I calculated the minimum direct gap, ionisation energy and electron affinity of 7 films with (100) faces with rVV10 in VASP 6.6.1, and the results are in the table below. Before these calculations, the structures had been relaxed with r2SCAN.

```
crystal         crystal structure             film  minimum direct gap (eV)  ionisation energy (eV)  electron affinity (eV)
Ba2SnPbO6(100)               I4/m            5.9 Å                      1.1                    5.34                     4.3
SrBrF(100)                 P4/nmm            4.2 Å                      4.4                    7.07                     2.6
YSc4N5(100)                  C2/m           18.6 Å                      0.4                    4.08                     3.7
Ag3PSe4(100)               Pmn2_1            3.9 Å                      1.1                    5.41                     4.3
Zn3TeSeS(100)                Imm2            4.0 Å                      1.7                    5.26                     3.5
Si3Sn(100)                 Pmn2_1  8.1 Å, H-capped                      1.2                    4.82                     3.6
AlGa2Sb3(100)                Imm2            8.7 Å                      0.7                    4.72                     4.1
```

- The lowest ionisation energy belongs to YSc4N5(100), at 4.08 eV. The highest belongs to SrBrF(100), at 7.07 eV.
- On the whole, the minimum direct gap tends to be larger where the ionisation energy is higher.
- This does not hold for Ag3PSe4(100) and Zn3TeSeS(100). Although Ag3PSe4(100) has a higher ionisation energy, 5.41 eV against 5.26 eV, its minimum direct gap of 1.1 eV is smaller than the 1.7 eV of Zn3TeSeS(100).